### Comparing maximum atomic spin moment and gap between filled and empty levels across point defects in crystals that contain gallium

Here we have calculated the maximum atomic spin moment and gap between filled and empty levels for 14 point defects in crystals that contain gallium, using HSEsol as the method and VASP 6.6.1 as the program, and collected the results in a table. For these calculations we started from crystal structures that had been relaxed with r2SCAN.

```json
[
  {"crystal": "GaAlN2", "crystal structure": "P3m1", "defect": "Fe-doped, cell of 32 atoms", "max. spin moment of an atom (μB)": 4.011, "gap between filled and empty levels (eV)": 3.04},
  {"crystal": "Sc2GaInO6", "crystal structure": "R3", "defect": "In vacancy, cell of 39 atoms", "max. spin moment of an atom (μB)": 0.583, "gap between filled and empty levels (eV)": 1.88},
  {"crystal": "MgScGaO4", "crystal structure": "Imma", "defect": "Mg vacancy, cell of 27 atoms", "max. spin moment of an atom (μB)": 0.439, "gap between filled and empty levels (eV)": 1.42},
  {"crystal": "AlGaO3", "crystal structure": "R32", "defect": "Ga vacancy, cell of 39 atoms", "max. spin moment of an atom (μB)": 0.591, "gap between filled and empty levels (eV)": 1.26},
  {"crystal": "Al2Ga3N5", "crystal structure": "R3m", "defect": "Al vacancy (site 2 of 2), cell of 39 atoms", "max. spin moment of an atom (μB)": 0.561, "gap between filled and empty levels (eV)": 1.24},
  {"crystal": "Ti2GaCuO6", "crystal structure": "R3", "defect": "Co-doped, cell of 40 atoms", "max. spin moment of an atom (μB)": 2.526, "gap between filled and empty levels (eV)": 1.13},
  {"crystal": "GaInAg2Te4", "crystal structure": "I-4", "defect": "Ti-doped, cell of 40 atoms", "max. spin moment of an atom (μB)": 0.919, "gap between filled and empty levels (eV)": 1.10},
  {"crystal": "GaAs", "crystal structure": "wurtzite", "defect": "Te-doped, cell of 36 atoms", "max. spin moment of an atom (μB)": 0.217, "gap between filled and empty levels (eV)": 0.38},
  {"crystal": "GaCuHg2Se4", "crystal structure": "I-4", "defect": "Ni-doped, cell of 40 atoms", "max. spin moment of an atom (μB)": 1.459, "gap between filled and empty levels (eV)": 0.38},
  {"crystal": "RbHf2GaO6", "crystal structure": "P4/mmm", "defect": "Ga-on-Hf antisite, cell of 30 atoms", "max. spin moment of an atom (μB)": 0.358, "gap between filled and empty levels (eV)": 0.32},
  {"crystal": "Al3GaSb2As2", "crystal structure": "Pm", "defect": "Sb vacancy (site 1 of 2), cell of 31 atoms", "max. spin moment of an atom (μB)": 0.212, "gap between filled and empty levels (eV)": 0.30},
  {"crystal": "AlGa2InAs4", "crystal structure": "P-4m2", "defect": "As vacancy (next to 2 Ga and 2 In), cell of 63 atoms", "max. spin moment of an atom (μB)": 0.094, "gap between filled and empty levels (eV)": 0.23},
  {"crystal": "Al4Ga3AsP6", "crystal structure": "R3m", "defect": "Al vacancy (site 4 of 4), cell of 41 atoms", "max. spin moment of an atom (μB)": 0.313, "gap between filled and empty levels (eV)": 0.00},
  {"crystal": "Al3Ga4Sb7", "crystal structure": "R3m", "defect": "Sb-on-Ga antisite (site 4 of 4), cell of 42 atoms", "max. spin moment of an atom (μB)": 0.001, "gap between filled and empty levels (eV)": 0.00}
]
```

Reading down the column, we find that the maximum atomic spin moment is largest for Fe-doped GaAlN2, at 4.011 μB, and smallest for the Sb-on-Ga antisite in Al3Ga4Sb7, at 0.001 μB. There is a clear trend between the maximum atomic spin moment and the gap between filled and empty levels. On the whole, the crystals with a larger maximum atomic spin moment also show a larger gap between filled and empty levels. An exception can be found in Ni-doped GaCuHg2Se4 and the Mg vacancy in MgScGaO4. With 1.459 μB, Ni-doped GaCuHg2Se4 has a larger maximum atomic spin moment than the Mg vacancy in MgScGaO4 with 0.439 μB, yet its gap between filled and empty levels (0.38 eV) is smaller than the gap between filled and empty levels of the Mg vacancy in MgScGaO4 (1.42 eV).